Calculated values of the distance to the site's neighbours, change in volume per atom and density of states near the Fermi level are presented for 7 point defects in crystals that contain tungsten. The calculations were carried out with VASP 6.6.1 at the PBE level.

| crystal | crystal structure | defect | mean distance to neighbours (Å) | change in volume (%) | DOS within 0.4 eV of the Fermi level (states/eV per atom) |
|---|---|---|---|---|---|
| NbWCN | Pmm2 | 12.5% Bi | 2.43 | 3.1 | 0.20 |
| NbWSi4 | C2/m | 4.17% Ga | 2.69 | 0.6 | 0.28 |
| TaW2 | P-3m1 | Nb-doped, cell of 27 atoms | 2.79 | 0.0 | 0.47 |
| TaWMo2 | P2/m | 12.5% Ti | 2.78 | -0.1 | 0.51 |
| ZrWS2 | Pmm2 | 6.25% Se | 2.68 | 1.2 | 0.51 |
| W | bcc | 3.12% Co | 2.74 | -0.8 | 0.59 |
| Ta3WSi2 | C2 | 8.33% As | 2.65 | 0.4 | 0.64 |

The distance to the site's neighbours and the change in volume per atom broadly move in opposite directions: where the former is larger, the latter is usually smaller. Comparing Nb-doped TaW2 with W with 3.12% Co illustrates a departure from the trend. With a distance to the site's neighbours of 2.79 Å against 2.74 Å, Nb-doped TaW2 might be expected to follow the pattern, yet its change in volume per atom of 0.0 % is larger than the -0.8 % found for W with 3.12% Co. The change in volume per atom is largest for NbWCN with 12.5% Bi, at 3.1 %, and smallest for W with 3.12% Co, at -0.8 %.